# Table of minimum optical phonon frequency, volume per atom and maximum zone-centre phonon frequency without LO shift for crystals with the Heusler structure

The minimum optical phonon frequency, volume per atom and maximum zone-centre phonon frequency without LO shift shown here for 8 crystals with the Heusler structure come from PET-OMAD-S calculations run in UPET 0.3.1. Unlike the other columns, the mean atomic mass is simply worked out from each formula.

| crystal | min. optical phonon at Γ (cm⁻¹) | volume per atom (Å³) | max. phonon at Γ, no LO shift (cm⁻¹) | mean atomic mass (u) |
|---|---|---|---|---|
| HfInAg2 | 110.67 | 18.559 | 141 | 127.26 |
| CdAg2Au | 98.20 | 17.380 | 150 | 131.28 |
| ZrInNi2 | 109.37 | 15.121 | 199 | 80.86 |
| ZrGaNi2 | 102.08 | 13.726 | 222 | 69.58 |
| TiNbRu2 | 180.23 | 14.842 | 238 | 85.73 |
| Ti2NiMo | 204.70 | 14.044 | 257 | 62.59 |
| ZrAlNi2 | 100.71 | 13.871 | 285 | 58.90 |
| LiZn2Ru | 176.44 | 13.000 | 405 | 59.69 |

HfInAg2 comes out on top for volume per atom with 18.559 Å³, while LiZn2Ru sits at the bottom with 13.000 Å³. On the whole, a larger volume per atom goes along with a lower maximum zone-centre phonon frequency without LO shift in this table.

Compare Ti2NiMo with ZrGaNi2. Although the volume per atom of Ti2NiMo is larger (14.044 Å³ against 13.726 Å³), its maximum zone-centre phonon frequency without LO shift is higher, at 257 cm⁻¹ against 222 cm⁻¹. Here the volume per atom doesn't follow a steady trend as one element moves down its group: ZrAlNi2 13.871 Å³, ZrGaNi2 13.726 Å³, ZrInNi2 15.121 Å³. The mean volume per atom is 14.191 Å³ across the 4 crystals that contain nickel, compared with 15.945 Å³ across the others.